**Point defects in crystals that contain oxygen: maximum atomic spin moment and maximum atomic orbital moment**

For 11 point defects in crystals that contain oxygen, the maximum atomic spin moment and maximum atomic orbital moment were calculated with PBEsol+SOC in VASP 6.6.1 and collected in the table below. All crystal structures came from an earlier relaxation with HSE06.

| crystal | crystal structure | defect | max. spin moment of an atom (μB) | max. orbital moment of an atom (μB) |
|---|---|---|---|---|
| CaMoO4 | I4_1/a | P-doped, cell of 24 atoms | 0.294 | 0.00 |
| MgAl2O4 | Cmcm | Ni-doped, cell of 70 atoms | 0.725 | 0.03 |
| LaVO4 | P2_1/c | Sn-doped, cell of 24 atoms | 0.531 | 0.00 |
| In2O3 | R-3c | 25% Cu | 0.876 | 0.08 |
| MgO | rock salt | Pd-doped, cell of 54 atoms | 1.210 | 0.16 |
| HfO2 | P4_2/nmc | Cr-doped, cell of 24 atoms | 1.844 | 0.04 |
| ScVO4 | I4_1/a | In-doped, cell of 24 atoms | 0.514 | 0.00 |
| BaMoO4 | I4_1/a | Ti-doped, cell of 24 atoms | 0.558 | 0.00 |
| Bi2S3O12 | C2/c | P-doped, cell of 34 atoms | 0.386 | 0.01 |
| PbTiO3 | P4mm | 25% V | 0.889 | 0.04 |
| ZnGeO3 | Pnma | P-doped, cell of 40 atoms | 0.272 | 0.00 |

A larger maximum atomic spin moment tended to go with a larger maximum atomic orbital moment in this table. Not every pair followed it. Ti-doped BaMoO4 had a larger maximum atomic spin moment than P-doped Bi2S3O12 (0.558 μB against 0.386 μB), but a maximum atomic orbital moment of 0.00 μB, which was smaller than the 0.01 μB of P-doped Bi2S3O12. Cr-doped HfO2 came out with the largest maximum atomic spin moment (1.844 μB), while P-doped ZnGeO3 had the smallest (0.272 μB).